I used the unnamed code with r2SCAN to calculate the density of states at the Fermi level, formation energy and density of the 6 crystals that contain oxygen in this table.

```
crystal    structure  DOS at the Fermi level (states/eV per atom)  formation energy (eV/atom)  density (g/cm³)
V4In2BO        P-3m1                                          0.7                     -0.5772             6.88
HfRu2PbO6     P4/mmm                                          0.6                     -1.3317             9.68
Zr4In2BO       P-3m1                                          0.5                     -1.0109             6.91
ZrNbPb2O6       Pmm2                                          0.3                     -2.4161             8.18
Mg2HfNbO6     P4/mmm                                          0.2                     -2.5612             5.34
Sr2NbPbO6     P4/mmm                                          0.1                     -2.4911             6.44
```

As a rule in this table, a higher density of states at the Fermi level goes together with a higher formation energy. HfRu2PbO6 and Zr4In2BO go against this. HfRu2PbO6 has the higher density of states at the Fermi level of the two, 0.6 states/eV per atom compared with 0.5 states/eV per atom, but its formation energy, -1.3317 eV/atom, is lower than the -1.0109 eV/atom of Zr4In2BO. Taking only the 3 crystals that contain niobium, I get a mean formation energy of -2.4895 eV/atom, against -0.9733 eV/atom for all other entries.